**Calculated minimum direct gap, ionisation energy and electron affinity of films that contain scandium**

For 14 films that contain scandium, the minimum direct gap, ionisation energy and electron affinity were calculated with PBEsol in SIESTA, and the results are collected in the table. Before these calculations, the structures were relaxed with a different method, r2SCAN.

```
crystal           crystal structure    film  minimum direct gap (eV)  ionisation energy (eV)  electron affinity (eV)
Sc2O3(100)                     C2/m  22.5 Å                      3.7                     6.4                     2.8
MgScGaO4(11-20)                 R3m   6.6 Å                      3.3                     5.7                     2.4
ScAlN2(010)                      Cm  15.2 Å                      2.7                     4.3                     1.6
ScAl2GaO6(10-10)              P-3m1  10.9 Å                      2.5                     6.1                     3.6
ScGaN2(11-20)                  P3m1  10.1 Å                      2.0                     4.2                     2.2
ScInO3(11-20)                  P3m1  10.1 Å                      1.8                     4.3                     2.5
ScInN2(11-20)                  P3m1   8.9 Å                      1.3                     4.4                     3.1
Sc2GeTe4(100)                 I-4m2   5.8 Å                      1.2                     4.9                     4.2
Sc3Al2N5(100)                  C2/m   8.8 Å                      0.9                     3.8                     2.9
YSc2AlInN5(010)                Imm2   6.9 Å                      0.8                     3.7                     2.9
Sc2AlN3(001)                 I4/mmm   6.5 Å                      0.6                     2.8                     2.1
Sc2AlIn3N6(010)                C2/m  14.4 Å                      0.4                     3.7                     3.2
YSc4N5(100)                    C2/m  13.9 Å                      0.3                     3.6                     3.3
YSc5N6(010)                    Cmmm   6.8 Å                      0.2                     3.6                     3.4
```

Among these crystals, the ionisation energy is highest for Sc2O3(100) and lowest for Sc2AlN3(001), at 6.4 eV and 2.8 eV respectively. There is a tendency for a larger minimum direct gap to go with a higher ionisation energy. One counterexample is ScGaN2(11-20), whose minimum direct gap of 2.0 eV is larger than that of Sc2GeTe4(100) (1.2 eV), although its ionisation energy, 4.2 eV, is lower than the 4.9 eV of Sc2GeTe4(100). The 4 crystals that contain oxygen have a mean ionisation energy of 5.6 eV, compared with 3.9 eV for the others.